The minimum direct gap, ionisation energy and mean nearest-neighbour distance of films with (110) faces that contain carbon

Below you will find 6 films with (110) faces that contain carbon. Their minimum direct gap, ionisation energy and mean nearest-neighbour distance were calculated with PBE, and GPAW was the program used.

| crystal | crystal structure | film | minimum direct gap (eV) | ionisation energy (eV) | mean nearest-neighbour distance (Å) |
|---|---|---|---|---|---|
| SrC2(110) | I4/mmm | 8.7 Å | 2.244 | 4.59 | 1.77 |
| YIrC2(110) | Amm2 | 8.5 Å | 0.337 | 3.64 | 1.82 |
| NaC(110) | I4_1/acd | 12.0 Å | 3.231 | 4.91 | 1.91 |
| TiC(110) | zinc blende | 11.7 Å | 0.353 | 3.50 | 2.01 |
| Si3GeC2(110) | C222_1 | 13.7 Å | 0.742 | 4.72 | 2.01 |
| HfC(110) | zinc blende | 7.1 Å | 0.349 | 3.32 | 2.12 |

One trend stands out: when the ionisation energy is higher, the minimum direct gap is in most cases larger too. Not every pair follows it. Compare YIrC2(110) and TiC(110): the ionisation energy of YIrC2(110) is 3.64 eV, that of TiC(110) is 3.50 eV, but for the minimum direct gap we find 0.337 eV for YIrC2(110) and 0.353 eV for TiC(110), so the minimum direct gap of YIrC2(110) is smaller. Among these crystals, NaC(110) has the highest ionisation energy (4.91 eV). The lowest value, 3.32 eV, is found for HfC(110).